### Computed formation energy, net spin moment per atom outside the frozen 4f shells and band gap on the k-point mesh for crystals that contain oxygen

This table brings together 6 crystals that contain oxygen and reports their formation energy, net spin moment per atom outside the frozen 4f shells and band gap on the k-point mesh, which we compute with PBE+U in VASP. Zero stands for any gap under 0.1 eV.

| crystal | structure | formation energy (eV/atom) | net moment per atom, without frozen 4f (μB) | gap on the k-point mesh (eV) |
|---|---|---|---|---|
| BaSmMn4O7 | P1 | -2.487 | 0.1 | 0.2 |
| Cs3TbV2O8 | P2_1/m | -2.720 | 0.0 | 3.4 |
| Tb3V2Bi3O14 | R-3m | -2.456 | 0.0 | 0.0 |
| SmCrTeO6 | P-31c | -2.527 | 0.3 | 2.7 |
| NdV4Mn3O12 | C2/m | -2.528 | 0.2 | 0.5 |
| BaPr3Ni2O8 | Amm2 | -2.783 | 0.2 | 0.6 |

The band gap on the k-point mesh ranges from 0.0 eV for Tb3V2Bi3O14 to 3.4 eV for Cs3TbV2O8. On the whole, the band gap on the k-point mesh falls as the formation energy rises: where the formation energy is higher, the band gap on the k-point mesh is mostly smaller. Cs3TbV2O8 and BaPr3Ni2O8 run against this trend: Cs3TbV2O8 has the higher formation energy (-2.720 eV/atom against -2.783 eV/atom), yet its band gap on the k-point mesh is larger, 3.4 eV against 0.6 eV. With almost equal formation energy (-2.527 eV/atom for SmCrTeO6, -2.528 eV/atom for NdV4Mn3O12), the two crystals still reach quite different values of band gap on the k-point mesh, 2.7 eV and 0.5 eV.

Calculations of this kind do not show whether all of these crystals can be made, and some of them exist only on paper.